Properties of films with (100) faces that contain sulfur: surface energy, ionisation energy, electron affinity and band gap

For 13 films with (100) faces that contain sulfur, the surface energy, ionisation energy, electron affinity and band gap were calculated with HSE06, using VASP, and are collected in the table.

| crystal | crystal structure | film | surface energy (J/m²) | ionisation energy (eV) | electron affinity (eV) | band gap (eV) |
|---|---|---|---|---|---|---|
| AlAgHg2S4(100) | I-42m | 14.4 Å | 0.3 | 6.989 | 4.95 | 2.043 |
| Mg2AlAgS4(100) | I-42m | 14.2 Å | 0.9 | 6.941 | 4.43 | 2.516 |
| Mg2CdSeS2(100) | Cmc2_1 | 18.5 Å | 0.5 | 6.790 | 3.28 | 3.514 |
| Mg2ZnCd2S5(100) | Imm2 | 8.0 Å | 0.5 | 6.744 | 3.45 | 3.293 |
| AlCu2BS4(100) | I-4 | 7.6 Å | 1.1 | 6.174 | 4.06 | 2.118 |
| Cd3Hg2SeS4(100) | I-4m2 | 8.3 Å | 0.3 | 6.115 | 4.29 | 1.824 |
| CdHg2Se2S(100) | Cmc2_1 | 19.2 Å | 0.1 | 6.072 | 4.86 | 1.213 |
| BeAg2SnS4(100) | I-4 | 14.1 Å | 0.7 | 6.016 | 3.53 | 2.487 |
| Ag2GeTeS2(100) | Imm2 | 6.2 Å | 0.3 | 5.805 | 4.28 | 1.529 |
| SrS3(100) | Aea2 | 6.7 Å | 0.3 | 5.319 | 3.03 | 2.291 |
| K2S3(100) | Cmc2_1 | 10.8 Å | 0.2 | 5.286 | 2.72 | 2.564 |
| AgSbS(100) | Pnma | 18.5 Å | 0.2 | 5.144 | 4.19 | 0.952 |
| Ba2SrS3(100) | Immm | 11.0 Å | 0.8 | 4.342 | 1.62 | 2.717 |

The band gap ranges from 0.952 eV for AgSbS(100) to 3.514 eV for Mg2CdSeS2(100). In general, the electron affinity is smaller where the band gap is larger. An exception is seen for AlAgHg2S4(100) and AgSbS(100): AlAgHg2S4(100) has the larger band gap of the two (2.043 eV against 0.952 eV), yet its electron affinity is larger (4.95 eV against 4.19 eV). For Mg2AlAgS4(100) and K2S3(100), the values of band gap lie close together (2.516 eV, 2.564 eV), whereas those of electron affinity do not (4.43 eV, 2.72 eV).